For 15 crystals with the Heusler structure, the volume per atom and density given below were calculated with LDA using the unnamed plane-wave code. Unlike the other columns, the mean atomic mass comes directly from the formula, not from the calculations.

```
crystal  mean atomic mass (u)  volume per atom (Å³)  density (g/cm³)
Cd2AgAu                   132                  17.5            12.58
Ta2HgMo                   165                  17.0            16.03
Mg2AgAu                    88                  16.7             8.77
Ti2AlMo                    55                  15.1             6.00
AlOs2Mo                   126                  13.9            15.02
AlRu2Mo                    81                  13.6             9.92
Al2NiW                     74                  13.1             9.36
TiFe2Sn                    70                  12.9             8.99
MnCo2Sb                    74                  12.5             9.76
AlNi2Mo                    60                  12.1             8.22
AlCo2Mo                    60                  11.9             8.38
AlFe2Mo                    59                  11.8             8.28
MnGaCo2                    61                  10.8             9.31
FeCo2Si                    50                  10.3             8.12
TiFe2C                     43                   9.2             7.77
```

The volume per atom ranges from 9.2 Å³ for TiFe2C to 17.5 Å³ for Cd2AgAu. The mean atomic mass and the volume per atom tend to rise together: a higher mean atomic mass usually means a larger volume per atom. For MnCo2Sb and Ti2AlMo, the mean atomic mass is 74 u and 55 u, and the volume per atom is 12.5 Å³ and 15.1 Å³. Here the crystal with the higher mean atomic mass has the smaller volume per atom, against the tendency. The 4 crystals that contain iron have a mean volume per atom of 11.1 Å³, the others one of 14.0 Å³.